### Minimum direct gaps of crystals of space group P2/c

This table holds calculated minimum direct gaps for 8 crystals of space group P2/c. The method is r2SCAN, and the program is GPAW. Mean atomic mass is given for reference. It is determined by the formula, not computed.

| crystal | minimum direct gap (eV) | mean atomic mass (u) |
|---|---|---|
| LaTaO4 | 4.66 | 64.0 |
| TaAlO4 | 4.42 | 45.3 |
| HfTiO4 | 3.79 | 48.4 |
| TaBi2SbO8 | 3.15 | 70.7 |
| TaVBi2O8 | 2.90 | 64.8 |
| InAgW2O8 | 2.36 | 59.9 |
| NaAuTe4 | 1.02 | 121.7 |
| LiAuTe4 | 0.83 | 119.1 |

Crystals with a larger minimum direct gap mostly have a lower mean atomic mass. HfTiO4 and LaTaO4 are one counterexample. The minimum direct gap of LaTaO4 (4.66 eV) is larger than that of HfTiO4 (3.79 eV), but the mean atomic mass of LaTaO4 (64.0 u) is higher than that of HfTiO4 (48.4 u). The minimum direct gap ranges from 0.83 eV for LiAuTe4 up to 4.66 eV for LaTaO4. Of the crystals here, 4 contain tantalum. The minimum direct gap averages 3.78 eV among them and 2.00 eV among the rest.